The table below lists the surface energy and minimum direct gap of 16 films that contain oxygen, calculated with PBEsol in VASP 6.6.1.

| crystal | crystal structure | film | surface energy (J/m²) | minimum direct gap (eV) |
|---|---|---|---|---|
| SnO2(001) | Fd-3m | 6.7 Å | 0.9 | 1.217 |
| Li2GeO3(100) | Cmc2_1 | 4.8 Å | 0.6 | 3.702 |
| TaAgO3(11-20) | R-3c | 8.2 Å | 1.1 | 1.872 |
| MgGeO3(100) | Pnma | 5.1 Å | 1.3 | 2.260 |
| Ti2N2O(010) | Cmc2_1 | 12.0 Å | 1.4 | 2.045 |
| MgZnO2(100) | Pmn2_1 | 8.2 Å | 1.2 | 2.168 |
| ZrTiO4(110) | Pmc2_1 | 3.6 Å | 0.4 | 3.754 |
| HfTiO4(100) | C2/m | 15.2 Å | 1.1 | 2.479 |
| Cu2O(111) | Pn-3m | 12.2 Å | 0.9 | 0.488 |
| LaYO3(11-20) | P3m1 | 7.6 Å | 1.2 | 3.188 |
| KScO2(11-20) | R-3m | 8.0 Å | 1.1 | 2.545 |
| ZrSeO(001) | P2_13 | 5.8 Å | 1.1 | 1.843 |
| Li2HfO3(010) | C2/c | 8.9 Å | 2.6 | 3.233 |
| ZrSiO4(100) | I-4m2 | 3.7 Å | 0.7 | 4.066 |
| PbHBrO(100) | Pnma | 7.3 Å | 0.3 | 3.187 |
| K2HgO2(100) | I4/mmm | 3.9 Å | 0.3 | 1.911 |

Within this set, the surface energy does not follow the minimum direct gap in any clear way. Of the crystals in the table, 3 contain zirconium. Their mean minimum direct gap is 3.221 eV, against 2.330 eV for the others. At one end of the minimum direct gap range stands ZrSiO4(100) with 4.066 eV. At the other end stands Cu2O(111) with 0.488 eV. Li2HfO3(010) and PbHBrO(100) have nearly the same minimum direct gap, 3.233 eV and 3.187 eV, but clearly different surface energies: 2.6 J/m² and 0.3 J/m².